# Computed density of states near the Fermi level and mean nearest-neighbour distance of crystals of space group P3m1

Calculated with r2SCAN in the unnamed plane-wave code, the density of states near the Fermi level and mean nearest-neighbour distance of 15 crystals of space group P3m1 are collected in the table below.

| crystal | DOS within 0.2 eV of the Fermi level (states/eV per atom) | mean nearest-neighbour distance (Å) |
|---|---|---|
| Si5C | 0.069 | 2.1301 |
| NbMo3C2N2 | 0.272 | 2.1688 |
| CoNi2W2Si4 | 0.289 | 2.3350 |
| SnC7 | 0.124 | 1.6369 |
| ZrHfAsC | 0.567 | 2.4446 |
| TiAl2Ag | 0.888 | 2.7976 |
| TiNbMo2N4 | 0.444 | 2.1493 |
| Ni2Ir3Ru | 1.177 | 2.5511 |
| InFeAsN | 0.483 | 2.0847 |
| Si3Sn2C3 | 0.286 | 2.0387 |
| Ge2Sn | 0.036 | 2.5542 |
| RuMoN2 | 0.569 | 2.0799 |
| HfVWC3 | 0.396 | 2.1635 |
| InB2SbP2 | 0.091 | 2.1704 |
| TiRuCN | 0.450 | 2.0215 |

Density of states near the Fermi level shows no clear dependence on mean nearest-neighbour distance here. The mean nearest-neighbour distance of Ni2Ir3Ru is 2.5511 Å, close to the 2.5542 Å of Ge2Sn, yet the density of states near the Fermi level is 1.177 states/eV per atom against 0.036 states/eV per atom.